Calculated defect formation energy and maximum atomic spin moment for magnesium vacancies

We calculated the defect formation energy and maximum atomic spin moment of 11 magnesium vacancies with PBEsol in VASP 6.6.1. The table gives the values.

| crystal | crystal structure | defect | defect formation energy (eV) | max. spin moment of an atom (μB) |
|---|---|---|---|---|
| Mg2Ti3O8 | P6_3mc | Mg vacancy (4-fold site), cell of 25 atoms | 8.41 | 0.52 |
| MgZnO2 | I-42d | Mg vacancy, +0.75% biaxial strain in the (001) plane, cell of 31 atoms | 8.17 | 0.34 |
| Mg3CdF8 | Cmmm | Mg vacancy (site 2 of 2), cell of 23 atoms | 12.60 | 0.33 |
| Mg2SiSnN4 | I-4 | Mg vacancy (site 1 of 2), cell of 31 atoms | 6.63 | 0.31 |
| Mg2SnO4 | spinel | Mg vacancy, cell of 27 atoms | 9.38 | 0.30 |
| MgZnSi2N4 | Pc | Mg vacancy, cell of 31 atoms | 6.47 | 0.27 |
| MgGa2GeN4 | I-4 | Mg vacancy, cell of 39 atoms | 6.53 | 0.27 |
| Mg4CdS5 | R3m | Mg vacancy (site 2 of 4), cell of 29 atoms | 6.22 | 0.26 |
| Mg2GeO4 | Imma | Mg vacancy (site 1 of 3), cell of 27 atoms | 9.02 | 0.26 |
| MgZn2O3 | Cm | Mg vacancy (site 2 of 2), cell of 35 atoms | 8.33 | 0.24 |
| CaMgC2O6 | R-3 | Mg vacancy, cell of 39 atoms | 9.29 | 0.14 |

Comparing the defect formation energy with the maximum atomic spin moment gave no clear pattern for the crystals in the table. The 3 crystals that contain nitrogen had a mean defect formation energy of 6.54 eV, against 8.93 eV for the remaining crystals. All defects were treated as neutral. Their energies were taken relative to the pure elements, with which the atoms were exchanged.